## Data set of crystals with the zinc-blende structure: lattice parameter a and band gap

For 13 crystals with the zinc-blende structure we calculated the lattice parameter a and band gap with r2SCAN+rVV10, using VASP 6.6.1, and collected the results in the table below. No calculation went into the mean atomic mass. It is derived from the formula of each crystal.

```
crystal  a (Å)  mean atomic mass (u)  band gap (eV)
TmSb     6.899                   145           0.00
TaGe     5.810                   127           0.00
GaBi     6.336                   139           0.00
PbS      6.572                   120           0.84
CdSe     6.115                    96           1.00
MgS      5.639                    28           4.12
CuBr     5.626                    72           0.87
ZrC      5.082                    52           0.71
HgS      5.910                   116           0.00
GeTe     6.670                   100           0.00
ZnS      5.368                    49           2.72
CdS      5.859                    72           1.50
HfC      5.014                    95           0.54
```

Down one group of the periodic table, with everything else unchanged, the band gap falls step by step: ZnS 2.72 eV, CdS 1.50 eV, HgS 0.00 eV. As a rule, the band gap is smaller where the mean atomic mass is higher. This is a tendency, not a strict law. CdSe and ZrC go against this tendency. CdSe has the higher mean atomic mass of the two (96 u against 52 u), yet its band gap (1.00 eV) is larger than that of ZrC (0.71 eV). The same happens for PbS and GeTe. Although PbS has a higher mean atomic mass (120 u, against 100 u for GeTe), its band gap is larger, at 0.84 eV compared with 0.00 eV. Averaging the band gap over the 5 crystals that contain sulfur gives 1.84 eV. The same average over the other crystals gives 0.39 eV.